## Table of ionisation energy and mean nearest-neighbour distance for films that contain selenium

Calculations with WC in SIESTA 5.4.2 give the ionisation energy and mean nearest-neighbour distance of the 11 films that contain selenium listed below.

| crystal | crystal structure | film | ionisation energy (eV) | mean nearest-neighbour distance (Å) |
|---|---|---|---|---|
| PbSe(001) | – | 9 Å, Pb at the surface | 4.5 | 2.990 |
| ZnCdTeSe(11-20) | R3m | 8.8 Å | 5.5 | 2.529 |
| GaCuSe2(110) | I-42d | 9.9 Å | 5.2 | 2.396 |
| Mg2PbSe3(001) | – | 9 Å, Mg at the surface | 5.0 | 2.863 |
| Sn2Sb2Se5(010) | Cm | 5.9 Å | 4.7 | 2.674 |
| Ga2Se3(10-11) | R-3c | 8.0 Å | 5.8 | 2.501 |
| TlCuSe2(110) | I-42d | 6.2 Å | 5.1 | 2.441 |
| Sr2PbSe3(001) | – | 9 Å, Sr at the surface | 4.0 | 3.043 |
| HfTiSeO3(001) | – | 7 Å, Se at the surface | 6.0 | 2.038 |
| CdSe(10-10) | wurtzite | 3.7 Å | 5.6 | 2.590 |
| SnPbSeS(11-20) | R3m | 12.6 Å | 4.6 | 2.730 |

The mean nearest-neighbour distance ranges from 2.038 Å for HfTiSeO3(001) to 3.043 Å for Sr2PbSe3(001). Crystals with a higher ionisation energy mostly have a smaller mean nearest-neighbour distance. CdSe(10-10) and TlCuSe2(110) go against the tendency. With 5.6 eV against 5.1 eV, the ionisation energy of CdSe(10-10) is higher, while its mean nearest-neighbour distance, 2.590 Å, is larger than that of TlCuSe2(110), 2.441 Å.